Here we have 11 point defects in crystals that contain aluminium. For each one, the substitution energy, change in volume per atom and distance to the site's neighbours were calculated with SevenNet-0 in SevenNet.

| crystal | crystal structure | defect | substitution energy (eV) | change in volume (%) | mean distance to neighbours (Å) |
|---|---|---|---|---|---|
| Li9Al4 | C2/m | Ga-doped, cell of 26 atoms | −0.38 | −0.52 | 2.921 |
| Al | fcc | Ge-doped, cell of 36 atoms | 0.22 | 0.49 | 2.880 |
| GaAlSb2 | Pm | In-doped, cell of 24 atoms | 0.11 | 1.64 | 2.828 |
| Al3Rh | P4/mmm | Au-doped, cell of 32 atoms | 1.52 | 1.11 | 2.761 |
| Al4Ni3Pt | P4/mmm | Ga-doped, cell of 32 atoms | 1.44 | 3.50 | 2.645 |
| Al4CuRu | R-3m | Ge-doped, cell of 24 atoms | 0.28 | 0.06 | 2.525 |
| Sc3AlN4 | Pmmm | O-doped, +0.75% biaxial strain in the (100) plane, cell of 32 atoms | −3.27 | −0.35 | 2.250 |
| LuScAl2O6 | P-3m1 | Cl-doped, cell of 30 atoms | 4.52 | 4.26 | 2.188 |
| AlGa5N6 | Cm | In-doped, cell of 48 atoms | 1.66 | 1.36 | 2.121 |
| VAlC2 | P3m1 | W-doped, +2% biaxial strain in the (0001) plane, cell of 32 atoms | 0.39 | 0.77 | 2.058 |
| Al2PbO4 | Ama2 | Si-doped, cell of 42 atoms | 0.42 | −0.15 | 1.645 |

Put the change in volume per atom next to the substitution energy. Where the change in volume per atom is larger, the substitution energy is mostly higher as well. Compare In-doped GaAlSb2 with Si-doped Al2PbO4. The change in volume per atom is 1.64 % for In-doped GaAlSb2 and −0.15 % for Si-doped Al2PbO4. The substitution energy is 0.11 eV for In-doped GaAlSb2 and 0.42 eV for Si-doped Al2PbO4. So here the trend breaks, since the substitution energy of In-doped GaAlSb2 is lower.

All defects are taken as neutral. The energies refer to atoms exchanged with the pure elements.